# Calculated minimum optical phonon frequency, lattice parameter c and Young's modulus for crystals with the rutile structure

Here are 8 crystals with the rutile structure. For each I give the minimum optical phonon frequency, lattice parameter c and Young's modulus as I calculated them at the PET-MAD-S 1.6 level with UPET 0.3.1.

| crystal | min. optical phonon at Γ (cm⁻¹) | c (Å) | Young's modulus (GPa) |
|---|---|---|---|
| Ag2B | 29 | 3.5460 | 32.43 |
| Hg2B | −168 | 3.2982 | 61.01 |
| Mg2B | 36 | 3.1848 | 80.00 |
| SnO2 | 116 | 3.2060 | 254.12 |
| HfO2 | 101 | 3.2296 | 280.62 |
| RuO2 | 171 | 3.1099 | 283.81 |
| GeO2 | 169 | 2.8696 | 365.81 |
| SiO2 | 234 | 2.6667 | 529.59 |

Ag2B comes out on top in lattice parameter c at 3.5460 Å, while SiO2 sits at the bottom with 2.6667 Å. As far as I can see, lattice parameter c tends to drop as Young's modulus rises in this set. HfO2 and Mg2B don't fit the trend. Although HfO2 has the higher Young's modulus (280.62 GPa versus 80.00 GPa), its lattice parameter c is larger: 3.2296 Å against 3.1848 Å. For the 3 crystals that contain boron I get a mean lattice parameter c of 3.3430 Å, against 3.0164 Å for all the others. The series SiO2 2.6667 Å, GeO2 2.8696 Å, SnO2 3.2060 Å shows the lattice parameter c growing steadily as the element moves down the group. A quick word on the phonon frequencies in the table: where a value is negative, it stands for an imaginary frequency, and that tells us the structure isn't stable as it stands.